The table below lists volume per atom and density for 11 crystals that contain phosphorus, calculated with PET-OMat-S+D3(BJ) in UPET 0.3.1. The average atomic mass column is taken from the chemical formula, not computed.

| crystal | structure | volume per atom (Å³) | mean atomic mass (u) | density (g/cm³) |
|---|---|---|---|---|
| Ba2PI | R-3m | 39.630 | 108 | 4.53 |
| In4BSb2P3 | Cm | 25.083 | 81 | 5.34 |
| GaIn3AsP3 | Pmm2 | 24.773 | 73 | 4.88 |
| GaInAsP | R3m | 24.252 | 73 | 4.97 |
| Ti2InNi2P | R3m | 15.132 | 60 | 6.56 |
| InPS4 | I222 | 25.069 | 46 | 3.03 |
| ScAl4Ga2InP8 | Pm | 21.438 | 41 | 3.17 |
| AlPS4 | I222 | 23.555 | 31 | 2.19 |
| InB5P3N3 | Amm2 | 13.255 | 25 | 3.17 |
| AlB3P4 | Imm2 | 17.532 | 23 | 2.17 |
| LiMgP | half-Heusler | 17.119 | 21 | 2.01 |

Of all entries, Ba2PI has the largest volume per atom, at 39.630 Å³. InB5P3N3 has the smallest, at 13.255 Å³. As a rule, volume per atom and mean atomic mass go up together here: a larger volume per atom mostly comes with a higher mean atomic mass. The tendency breaks for AlPS4 and Ti2InNi2P. Although the volume per atom of AlPS4 (23.555 Å³) is larger than that of Ti2InNi2P (15.132 Å³), the mean atomic mass of AlPS4 (31 u) is lower than that of Ti2InNi2P (60 u). The volume per atom of In4BSb2P3 (25.083 Å³) is close to that of InPS4 (25.069 Å³). Their mean atomic mass values, 81 u and 46 u, are not.